**Calculated density of states near the Fermi level and work function for films that contain aluminium**

The density of states near the Fermi level and work function of 10 films that contain aluminium were computed at the PBE level with CP2K 2026.2. The table below collects the results. The geometries had been relaxed with a different method, LDA, prior to these calculations.

```
crystal,crystal structure,film,DOS within 0.2 eV of the Fermi level (states/eV per atom),work function (eV)
AlNi2Bi(100),Pmn2_1,5.9 Å,0.63,4.4
MnAl2Ni(110),P4/mmm,3.9 Å,0.74,4.6
TaAl2Ni(100),I-4m2,7.5 Å,0.77,4.2
Al3Co(111),Cu3Au type,8.6 Å,0.55,4.2
TiTaAl4(100),P2/m,12.1 Å,0.45,4.3
Al2Fe4Ni3(10-10),–,"10 Å, Al at the surface",0.89,4.4
AlIr(110),CsCl type,10.5 Å,0.34,5.1
NbAlN2(11-20),R-3m,4.3 Å,0.32,3.9
HfAl3(100),I4/mmm,7.9 Å,0.50,4.3
Al6NiRu(11-20),P-6m2,4.2 Å,0.37,4.5
```

No clear relation between density of states near the Fermi level and work function was seen in this table. Al2Fe4Ni3(10-10) had the highest density of states near the Fermi level in the table (0.89 states/eV per atom), and NbAlN2(11-20) had the lowest density of states near the Fermi level (0.32 states/eV per atom).